**Maximum gap near the Fermi level, change in volume per atom and distance to the site's neighbours for fluorine-doped crystals**

This table holds 15 fluorine-doped crystals. Its columns give the maximum gap near the Fermi level, change in volume per atom and distance to the site's neighbours. All values came from PBE calculations in the unnamed plane-wave code.

```json
[
  {"crystal": "ZrTi2Pb3O9", "crystal structure": "P4mm", "defect": "F-doped, cell of 30 atoms", "max. gap near the Fermi level (eV)": 2.1, "change in volume (%)": -4.143, "mean distance to neighbours (Å)": 2.01},
  {"crystal": "NaNbO3", "crystal structure": "R3c", "defect": "F-doped, cell of 30 atoms", "max. gap near the Fermi level (eV)": 1.9, "change in volume (%)": -0.251, "mean distance to neighbours (Å)": 2.26},
  {"crystal": "Li2PdO2", "crystal structure": "Immm", "defect": "F-doped, cell of 45 atoms", "max. gap near the Fermi level (eV)": 0.3, "change in volume (%)": 1.018, "mean distance to neighbours (Å)": 2.10},
  {"crystal": "ZrHfTi2O8", "crystal structure": "Pmm2", "defect": "F-doped, cell of 24 atoms", "max. gap near the Fermi level (eV)": 2.5, "change in volume (%)": 1.156, "mean distance to neighbours (Å)": 2.25},
  {"crystal": "Li2GeO3", "crystal structure": "Cmc2_1", "defect": "F-doped, cell of 36 atoms", "max. gap near the Fermi level (eV)": 2.0, "change in volume (%)": 1.434, "mean distance to neighbours (Å)": 2.00},
  {"crystal": "LuGaIn2O6", "crystal structure": "R3", "defect": "F-doped, cell of 40 atoms", "max. gap near the Fermi level (eV)": 1.7, "change in volume (%)": 1.548, "mean distance to neighbours (Å)": 2.35},
  {"crystal": "MgZn3O4", "crystal structure": "P3m1", "defect": "F-doped, cell of 32 atoms", "max. gap near the Fermi level (eV)": 0.9, "change in volume (%)": 1.961, "mean distance to neighbours (Å)": 2.19},
  {"crystal": "Mg3Zn2O5", "crystal structure": "R-3m", "defect": "F-doped, cell of 40 atoms", "max. gap near the Fermi level (eV)": 2.3, "change in volume (%)": 2.190, "mean distance to neighbours (Å)": 2.27},
  {"crystal": "Na6MgO4", "crystal structure": "P6_3mc", "defect": "F-doped, cell of 44 atoms", "max. gap near the Fermi level (eV)": 1.7, "change in volume (%)": 2.534, "mean distance to neighbours (Å)": 2.06},
  {"crystal": "ScAlIn2O6", "crystal structure": "P-6m2", "defect": "F-doped, cell of 30 atoms", "max. gap near the Fermi level (eV)": 1.9, "change in volume (%)": 2.699, "mean distance to neighbours (Å)": 2.13},
  {"crystal": "Ag4SO", "crystal structure": "P-43m", "defect": "F-doped, cell of 24 atoms", "max. gap near the Fermi level (eV)": 0.3, "change in volume (%)": 3.230, "mean distance to neighbours (Å)": 2.28},
  {"crystal": "GaInO3", "crystal structure": "Cm", "defect": "F-doped, cell of 30 atoms", "max. gap near the Fermi level (eV)": 0.9, "change in volume (%)": 3.275, "mean distance to neighbours (Å)": 2.06},
  {"crystal": "Lu2TaNbO8", "crystal structure": "P2", "defect": "F-doped, cell of 24 atoms", "max. gap near the Fermi level (eV)": 3.6, "change in volume (%)": 3.326, "mean distance to neighbours (Å)": 2.17},
  {"crystal": "Mg2ZnO3", "crystal structure": "P-3m1", "defect": "F-doped, cell of 24 atoms", "max. gap near the Fermi level (eV)": 2.3, "change in volume (%)": 3.543, "mean distance to neighbours (Å)": 2.27},
  {"crystal": "SiO2", "crystal structure": "I-42d", "defect": "F-doped, cell of 24 atoms", "max. gap near the Fermi level (eV)": 4.9, "change in volume (%)": 3.624, "mean distance to neighbours (Å)": 1.87}
]
```

The change in volume per atom ranged from -4.143 % for F-doped ZrTi2Pb3O9 to 3.624 % for F-doped SiO2. We looked for a link between maximum gap near the Fermi level and change in volume per atom. The table showed none that was clear.